This page collects the maximum gap near the Fermi level, maximum atomic spin moment and distance to the site's neighbours of 19 point defects in crystals that contain oxygen, as calculated with r2SCAN+rVV10 in the unnamed code.

\begin{tabular}{lrrrrr}
\hline
crystal & crystal structure & defect & max. gap near the Fermi level (eV) & max. spin moment of an atom (μB) & mean distance to neighbours (Å) \\
\hline
ThSeO & P4/nmm & As-doped, cell of 24 atoms & 0.6 & 0.411 & 3.25 \\
La2O3 & P-3m1 & Pb-doped, cell of 45 atoms & 3.0 & 0.148 & 2.57 \\
LiNbO3 & R3c & 12.5\% K & 2.0 & 0.829 & 2.49 \\
LiLa2FeO6 & R-3 & Sc-doped, cell of 40 atoms & 1.3 & 2.435 & 2.47 \\
Li3AsO4 & Pmn2\_1 & Cl-doped, cell of 32 atoms & 2.7 & 0.146 & 2.32 \\
MnAl2O4 & spinel & Bi-doped, cell of 56 atoms & 2.9 & 3.921 & 2.20 \\
Sr2SnO4 & Cmce & Bi-doped, cell of 28 atoms & 2.1 & 0.193 & 2.19 \\
LiO & P6\_3/mmc & Co-doped, cell of 72 atoms & 0.8 & 1.914 & 2.08 \\
NbGaO4 & C2/m & 25\% Zn & 3.5 & 0.252 & 2.03 \\
BaZrO3 & cubic perovskite & Fe-doped, cell of 40 atoms & 0.9 & 3.431 & 2.01 \\
Ga2O3 & C2/m & 12.5\% Ni & 0.8 & 0.881 & 1.97 \\
MoO3 & Pnma & 12.5\% Au & 0.7 & 0.839 & 1.95 \\
SrTiO3 & I4/mcm & Co-doped, cell of 40 atoms & 1.1 & 3.268 & 1.95 \\
NiMoO4 & P2/c & Al-doped, cell of 24 atoms & 1.2 & 1.575 & 1.92 \\
SiO2 & Ibam & Ga-doped, cell of 54 atoms & 5.9 & 0.152 & 1.80 \\
ZrSiO4 & I4\_1/amd & C-doped, cell of 36 atoms & 1.8 & 0.913 & 1.78 \\
K2Al2Sb2O7 & P-3m1 & Si-doped, cell of 26 atoms & 2.1 & 0.085 & 1.65 \\
GeNi2O4 & spinel & H-doped, cell of 28 atoms & 1.1 & 1.681 & 1.58 \\
CaCO3 & R-3c & F-doped, cell of 40 atoms & 4.5 & 0.272 & 1.53 \\
\hline
\end{tabular}

Knowing the distance to the site's neighbours of a crystal in this table tells one little about its maximum gap near the Fermi level. As-doped ThSeO has the largest distance to the site's neighbours in the table, at 3.25 Å, while F-doped CaCO3 has the smallest distance to the site's neighbours, at 1.53 Å.